**Calculated electron affinity and band gap for films with (001) faces**

We calculated electron affinity and band gap for 10 films with (001) faces with PBE+rVV10L in VASP 6.6.1, and the results are collected in the table below. The geometries were taken as relaxed with PBE, a different method from the one used for these results.

```
crystal        crystal structure                    film  electron affinity (eV)  band gap (eV)
CaMgZnO3(001)                  –  9 Å, Ca at the surface                     1.7          1.249
MgTiN2(001)                 Pnma                   3.6 Å                     2.7          1.958
TlBr(001)              rock salt                  13.5 Å                     2.8          2.609
LuN(001)               rock salt                   7.1 Å                     3.0          0.355
ZrSiO4(001)               I4_1/a                  10.6 Å                     3.4          3.955
LuTaO4(001)                 P2/c                   5.2 Å                     3.5          3.228
Ge(001)                 P4_32_12         8.9 Å, H-capped                     3.8          1.298
HfSnO4(001)                 P2/c                   5.3 Å                     4.0          1.979
TiO2(001)                   Pnma                   9.1 Å                     4.2          2.439
MgZnCdO3(001)                  –  9 Å, Cd at the surface                     4.4          0.167
```

There is no obvious pattern connecting electron affinity with band gap in the table. For electron affinity, the range runs from 1.7 eV for CaMgZnO3(001) up to 4.4 eV for MgZnCdO3(001).